The table below lists the volume per atom and formation energy of 15 crystals of three elements. All values were calculated with PBE in VASP 6.6.1.

```json
[
  {"crystal": "AlCo2Bi (P2_1)", "volume per atom (Å³)": 15.17, "formation energy (eV/atom)": 0.14},
  {"crystal": "GaIn10Pb (C2)", "volume per atom (Å³)": 27.40, "formation energy (eV/atom)": 0.02},
  {"crystal": "CoRuAs (Pnma)", "volume per atom (Å³)": 13.07, "formation energy (eV/atom)": -0.01},
  {"crystal": "ZnAl13Co2 (Amm2)", "volume per atom (Å³)": 15.40, "formation energy (eV/atom)": -0.03},
  {"crystal": "SrIn4Co (Pmma)", "volume per atom (Å³)": 24.02, "formation energy (eV/atom)": -0.21},
  {"crystal": "Cu4SO (P-43m)", "volume per atom (Å³)": 16.44, "formation energy (eV/atom)": -0.26},
  {"crystal": "CoRuSi4 (P4/mmm)", "volume per atom (Å³)": 13.91, "formation energy (eV/atom)": -0.36},
  {"crystal": "GaAlP2 (Cm)", "volume per atom (Å³)": 20.86, "formation energy (eV/atom)": -0.52},
  {"crystal": "NdGa2Ni3 (P-62m)", "volume per atom (Å³)": 15.67, "formation energy (eV/atom)": -0.52},
  {"crystal": "Ti3PdSi4 (Pc)", "volume per atom (Å³)": 15.04, "formation energy (eV/atom)": -0.57},
  {"crystal": "Cd6TeSe5 (P3m1)", "volume per atom (Å³)": 30.87, "formation energy (eV/atom)": -0.58},
  {"crystal": "Pr3Ni4Ge4 (Immm)", "volume per atom (Å³)": 19.00, "formation energy (eV/atom)": -0.70},
  {"crystal": "Lu2Ru3Si5 (Ibam)", "volume per atom (Å³)": 16.01, "formation energy (eV/atom)": -0.81},
  {"crystal": "Ir3RuO8 (Cmmm)", "volume per atom (Å³)": 10.88, "formation energy (eV/atom)": -0.87},
  {"crystal": "ZrGeO3 (P4mm)", "volume per atom (Å³)": 14.45, "formation energy (eV/atom)": -2.27}
]
```

The smallest volume per atom in this set, 10.88 Å³, belongs to Ir3RuO8, and the largest volume per atom, 30.87 Å³, belongs to Cd6TeSe5. No clear relation between formation energy and volume per atom can be seen in this table.